Films that contain tungsten, calculated density of states near the Fermi level and work function

Calculated density of states near the Fermi level and work function for 12 films that contain tungsten. Method PBE, program CP2K 2026.2. Before the runs, all structures had been relaxed with PBEsol.

| crystal | crystal structure | film | DOS within 0.2 eV of the Fermi level (states/eV per atom) | work function (eV) |
|---|---|---|---|---|
| WMo4C5(010) | – | 14 Å, Mo at the surface | 0.34 | 3.90 |
| NbWO4(010) | Cmmm | 7.0 Å | 0.47 | 5.37 |
| Zr3Ru2WSi3(010) | Amm2 | 11.8 Å | 0.62 | 4.01 |
| HfWO4(101) | P4/mmm | 5.7 Å | 0.69 | 3.75 |
| CoWSi(100) | Pnma | 6.0 Å | 0.71 | 4.53 |
| NbW(010) | Cmme | 9.1 Å | 0.84 | 4.78 |
| NbWSi4(100) | C2/m | 4.0 Å | 0.85 | 4.48 |
| TaW2(001) | Fmmm | 6.7 Å | 0.87 | 4.96 |
| TiW(100) | Cmmm | 4.7 Å | 1.03 | 3.46 |
| NiW(110) | P4/mmm | 5.6 Å | 1.05 | 4.37 |
| Nb2WMo3(010) | Cmm2 | 4.5 Å | 1.09 | 4.46 |
| TiW2(11-20) | CdI2 type | 4.4 Å | 1.39 | 4.57 |

Work function and density of states near the Fermi level show no consistent trend here. Of all entries, NbWO4(010) has the largest work function and TiW(100) the smallest (5.37 eV and 3.46 eV).